## The change in volume per atom and distance to the site's neighbours of point defects in crystals that contain titanium, calculated

This table holds change in volume per atom and distance to the site's neighbours of 14 point defects in crystals that contain titanium, all worked out by calculation in UPET with PET-OMat-S.

\begin{tabular}{lrrrr}
\hline
crystal & crystal structure & defect & change in volume (\%) & mean distance to neighbours (Å) \\
\hline
TiVO4 & P-42\_1m & Bi-doped, cell of 24 atoms & 7.4 & 2.28 \\
SrTiO3 & P4/mmm & Cl-doped, +1.5\% biaxial strain in the (001) plane, cell of 30 atoms & 4.6 & 2.41 \\
Ti5In2CoN2 & I4/mmm & 20\% Zr & 4.4 & 2.28 \\
TiNbSi4 & F222 & 16.7\% Zr & 1.3 & 2.90 \\
TiPd3 & Cu3Au type & Zr-doped, cell of 32 atoms & 1.1 & 2.82 \\
Ti5C2N3 & R-3m & 25\% B & 1.1 & 2.22 \\
TiPtSi2 & Pmn2\_1 & 25\% Ta & 0.8 & 2.75 \\
Ti4AlN3 & P6\_3/mmc & 12.5\% In & 0.7 & 2.95 \\
Ti5Ge3 & P6\_3/mcm & Ta-doped, cell of 32 atoms & 0.5 & 2.69 \\
Ti2Pt2SiGe & P-4m2 & 12.5\% Ta, −0.75\% biaxial strain in the (001) plane & 0.5 & 2.55 \\
Hf2Ti2AlN3 & P6\_3/mmc & 8.33\% Zr & 0.2 & 2.27 \\
TiRh2W & P4/mmm & 12.5\% Mo & -0.1 & 2.77 \\
TiAl3 & I4/mmm & 12.5\% V & -0.9 & 2.79 \\
Ti2SnPbO6 & P4mm & 8.33\% F & -3.4 & 1.99 \\
\hline
\end{tabular}

In this set, the distance to the site's neighbours does not follow the change in volume per atom in any clear way. The smallest change in volume per atom is that of Ti2SnPbO6 with 8.33% F, -3.4 %. The largest is that of Bi-doped TiVO4, 7.4 %.